Below are the band gaps of 11 crystals with the zinc-blende structure. We calculated them with LDA, using FLEUR MaX-R8.1. The calculations used structures already relaxed with a different method, PBE. Bear in mind that the mean atomic mass is not a computed value. The formula fixes it.

| crystal | band gap (eV) | mean atomic mass (u) |
|---|---|---|
| HgTe | 0.00 | 164 |
| InBi | 0.00 | 162 |
| HfC | 0.21 | 95 |
| RuSi | 0.27 | 65 |
| TiGe | 0.21 | 60 |
| NbC | 0.00 | 52 |
| RbF | 4.45 | 52 |
| SiGe | 0.51 | 50 |
| GaP | 1.37 | 50 |
| AlP | 1.49 | 29 |
| AlN | 3.22 | 20 |

Crystals with a larger band gap tend to have a lower mean atomic mass. The rule is not strict. HfC is an exception. Its band gap is larger than that of NbC (0.21 eV against 0.00 eV). Yet its mean atomic mass is higher: 95 u against 52 u.